Effective electron mass, effective hole mass and formation energy computed for crystals of space group Pm

Here are 7 crystals of space group Pm with their effective electron mass, effective hole mass and formation energy. The values were calculated with PBEsol, using VASP 6.6.1.

| crystal | electron mass (mₑ) | hole mass (mₑ) | formation energy (eV/atom) |
|---|---|---|---|
| ZrHfSiGeO8 | 0.52 | 1.77 | −2.821 |
| CdPbS2O6 | 1.09 | 1.59 | −1.302 |
| Zn6WTeN8 | 0.32 | 0.99 | −0.096 |
| Mg2Zn4GaIn3O12 | 0.17 | 0.80 | −1.724 |
| Al2AsP | 0.31 | 0.29 | −0.497 |
| Al7Ga2InSb6As4 | 0.06 | 0.14 | −0.187 |
| Al2Ga5InAs8 | 0.04 | 0.11 | −0.309 |

The effective electron mass and the effective hole mass mostly move together in this table, with a larger effective electron mass usually meaning a larger effective hole mass. Compare CdPbS2O6 with ZrHfSiGeO8: the effective electron mass is 1.09 mₑ for CdPbS2O6 and 0.52 mₑ for ZrHfSiGeO8, so CdPbS2O6 has the larger effective electron mass. Even so, its effective hole mass of 1.59 mₑ is smaller than the 1.77 mₑ of ZrHfSiGeO8. If you separate out the 3 crystals that contain arsenic, their mean effective hole mass is 0.18 mₑ, compared with 1.29 mₑ for the rest. Of the crystals in the table, ZrHfSiGeO8 has the largest effective hole mass (1.77 mₑ) and Al2Ga5InAs8 the smallest effective hole mass (0.11 mₑ).